This table holds calculated minimum optical phonon frequency, Poisson's ratio and effective electron mass for 9 crystals that contain hafnium. The method was PBEsol, run in GPAW.

| crystal | structure | min. optical phonon at Γ (cm⁻¹) | Poisson's ratio | electron mass (mₑ) |
|---|---|---|---|---|
| HfZn2SnO6 | R3 | 83.72 | 0.314 | 0.29 |
| Hf2GeSnO8 | Immm | 47.22 | 0.298 | 0.34 |
| HfSnO4 | Cmmm | 117.93 | 0.301 | 0.34 |
| Hf2GeSnO8 | Cmmm | 80.57 | 0.293 | 0.34 |
| Hf2GeSnO8 | P2/m | 86.59 | 0.296 | 0.35 |
| Sr2HfSnO6 | C2/m | 73.26 | 0.289 | 0.38 |
| HfNiSi | half-Heusler | 247.31 | 0.264 | 0.62 |
| HfSO | P2_13 | 103.98 | 0.325 | 0.88 |
| HfPtSi | half-Heusler | 185.17 | 0.323 | 1.02 |

HfSO has the highest Poisson's ratio in the table, at 0.325. HfNiSi has the lowest, at 0.264. The Poisson's ratio and the minimum optical phonon frequency are not clearly related here. Compare HfSO and HfPtSi. Their Poisson's ratio is close, at 0.325 and 0.323. Their minimum optical phonon frequency is far apart, at 103.98 cm⁻¹ and 185.17 cm⁻¹.